Crystals of three elements: minimum direct gaps

I calculated the minimum direct gaps of 9 crystals of three elements with evGW0@r2SCAN, using VASP, and the table lists the results. Before these calculations I relaxed the crystal structures with a different method, r2SCAN. Of the quantities listed, only the mean atomic mass is not a calculated value, because it is given by the formula.

```
crystal                    minimum direct gap (eV)  mean atomic mass (u)
ScGa3C3 (P6_3/mmc)                           2.615                  41.5
SnPbO3 (cubic perovskite)                    4.035                  74.8
Rb2PtCl6 (Fm-3m)                             4.814                  64.3
W3MoO12 (I4mm)                               1.209                  52.5
PbZrO3 (cubic perovskite)                    3.084                  69.3
BaPdS3 (P6_3/mmc)                            1.447                  68.0
SrTiO3 (R3c)                                 4.075                  36.7
ScIn3C3 (P6_3/mmc)                           0.882                  60.8
ScAl3C3 (P6_3/mmc)                           2.453                  23.1
```

The minimum direct gap ranges from 0.882 eV for ScIn3C3 to 4.814 eV for Rb2PtCl6. Between minimum direct gap and mean atomic mass there is no evident link in these data. SnPbO3 and SrTiO3 have nearly the same minimum direct gap, 4.035 eV and 4.075 eV, but clearly different mean atomic masses: 74.8 u and 36.7 u. The minimum direct gap changes direction along the series ScAl3C3 2.453 eV, ScGa3C3 2.615 eV, ScIn3C3 0.882 eV, in which only one element moves down its group.